Calculations with PET-OMat-S+D3(BJ) in UPET 0.3.1 gave the minimum optical phonon frequency, elastic constant C11 and elastic constant C44 of the 9 crystals that contain indium in this table.

```
crystal	min. optical phonon at Γ (cm⁻¹)	C11 (GPa)	C44 (GPa)
GaIn3S4 (P3m1)	22	77.24	8.86
InSe (P-6m2)	19	62.87	10.30
InTe (R3m)	36	50.78	10.71
InB5N6 (P-62m)	-183	730.30	12.00
LiInS2 (I-42d)	84	52.94	25.83
Ga4InSbAs4 (R3m)	32	104.49	27.91
InAlSb2 (P-4m2)	41	79.82	29.43
In4SbP3 (P-43m)	52	78.65	36.06
Y2Sc3In2N7 (R3m)	63	347.91	95.39
```

Of these, Y2Sc3In2N7 has the highest elastic constant C44 (95.39 GPa) and GaIn3S4 the lowest elastic constant C44 (8.86 GPa). Crystals with a higher minimum optical phonon frequency mostly have a higher elastic constant C44.

GaIn3S4 and InB5N6 go against it. Although the minimum optical phonon frequency of GaIn3S4 (22 cm⁻¹) is higher than that of InB5N6 (-183 cm⁻¹), its elastic constant C44 (8.86 GPa) is lower than the 12.00 GPa of InB5N6. Likewise, LiInS2 has a higher minimum optical phonon frequency than InAlSb2, 84 cm⁻¹ compared with 41 cm⁻¹, and still its elastic constant C44 is lower, 25.83 GPa compared with 29.43 GPa.

A negative sign on a phonon frequency in the table marks it as imaginary. Such a frequency tells us the structure is unstable in this form.